### Point defects in crystals that contain tellurium: distance to the site's neighbours and change in volume per atom

This table covers 13 point defects in crystals that contain tellurium. For each, it gives the distance to the site's neighbours and change in volume per atom. We calculated them with LDA in CP2K.

```
crystal     crystal structure                                                              defect  mean distance to neighbours (Å)  change in volume (%)
Mo4Te7S                  P3m1                                                            14.3% Cl                            2.573                  −3.5
Te                     P3_221                  5.56% Bi, +1.6% biaxial strain in the (0001) plane                            3.004                  −2.7
BiSbTe2Se                 R3m                                          As-doped, cell of 30 atoms                            2.741                  −1.8
Sb2Te3                   R-3m                    16.7% Bi, +3% biaxial strain in the (0001) plane                            2.993                  −1.7
PbTe                rock salt                                          Al-doped, cell of 32 atoms                            2.980                  −1.5
MoTeS                  P6_3mc                                                             12.5% N                            1.987                  −1.2
Sb4Te5Se                  R3m                                          As-doped, cell of 40 atoms                            2.796                  −0.8
MoTeSe                 P6_3mc  Cl-doped, +1% biaxial strain in the (0001) plane, cell of 24 atoms                            2.480                  −0.5
ZnCu2SiTe4              I-42m                                          Sn-doped, cell of 32 atoms                            2.549                  −0.1
Bi2Sb4Te9                  Cm                                          Br-doped, cell of 30 atoms                            3.221                   0.0
In3AgP2Te2              P-4m2                                                            12.5% Ge                            2.563                   0.3
MgAg2SnTe4              I-42m                                          In-doped, cell of 40 atoms                            2.824                   0.7
Sb2TeSe2                  R3m                     14.3% I, −1% biaxial strain in the (0001) plane                            3.152                   0.8
```

Sb2TeSe2 with 14.3% I has the largest change in volume per atom in the table, 0.8 %. Mo4Te7S with 14.3% Cl has the smallest, −3.5 %. In this set, the distance to the site's neighbours does not follow the change in volume per atom in any clear way.